**Calculated maximum gap near the Fermi level and substitution energy for antimony-doped crystals that contain sulfur**

Here we have 8 antimony-doped crystals that contain sulfur, and for each one the table lists the maximum gap near the Fermi level and substitution energy, which we calculated with rev-vdW-DF2 in VASP.

| crystal | crystal structure | defect | max. gap near the Fermi level (eV) | substitution energy (eV) |
|---|---|---|---|---|
| Mo2Se3S | P3m1 | Sb-doped, cell of 24 atoms | 0.54 | 1.83 |
| Ge4SnTe4S | R3m | Sb-doped, cell of 30 atoms | 0.53 | 0.73 |
| SiSn2S4 | P2_1/c | Sb-doped, cell of 28 atoms | 1.08 | 1.42 |
| W2Te2SeS | P3m1 | Sb-doped, cell of 24 atoms | 0.48 | 0.95 |
| Ga2SeS | R3m | Sb-doped, cell of 28 atoms | 0.46 | 1.97 |
| W2Te3S | P3m1 | Sb-doped, cell of 24 atoms | 0.22 | 2.08 |
| Al8Se7S | Pm | Sb-doped, cell of 32 atoms | 0.81 | 2.66 |
| WSeS | P-6m2 | Sb-doped, cell of 24 atoms | 0.78 | 2.65 |

If you try to match maximum gap near the Fermi level against substitution energy, nothing systematic comes out here. The substitution energy spans from 0.73 eV for Sb-doped Ge4SnTe4S up to 2.66 eV for Sb-doped Al8Se7S.

So the defects are taken as neutral, and each energy refers to atoms being exchanged with the pure elements.